Using VASP and PBEsol, I worked out the mean nearest-neighbour distance, minimum direct gap and density of 14 crystals of space group Amm2. The results are gathered in the table.

```
crystal     mean nearest-neighbour distance (Å)  minimum direct gap (eV)  density (g/cm³)
KZr2BiO6                                   2.14                      3.9             6.10
Mg4Te2SeS                                  2.58                      1.7             3.37
KLuHf2Se6                                  2.68                      0.8             6.23
RbKNb2O6                                   2.10                      1.8             5.15
Li8ZrSnO8                                  1.95                      3.2             3.44
TaSb2PO10                                  1.78                      1.3             4.96
In4AsP3                                    2.56                      0.3             4.99
Ti2SnPbO6                                  1.96                      1.5             6.93
TaNbAg2O6                                  1.96                      1.5             5.81
SrCa2Ti3O9                                 2.00                      2.3             4.36
CsNbS3                                     2.51                      1.7             3.85
Sr2YTaO6                                   2.08                      2.3             6.04
CaZn3O4                                    1.98                      1.2             4.58
TaGe2BiO6                                  1.92                      2.8             6.92
```

The highest density in the table belongs to Ti2SnPbO6, at 6.93 g/cm³, and the lowest to Mg4Te2SeS, at 3.37 g/cm³. There is no obvious pattern connecting the density with the mean nearest-neighbour distance in this set. Nearly equal densities need not mean similar mean nearest-neighbour distances. TaSb2PO10 has 4.96 g/cm³ and 1.78 Å, In4AsP3 has 4.99 g/cm³ and 2.56 Å. Splitting the table in two, I get a mean density of 5.93 g/cm³ for the 4 crystals that contain tantalum and of 4.90 g/cm³ for the rest.

These calculations do not show which of the crystals can be made in practice. Some of them exist only on paper.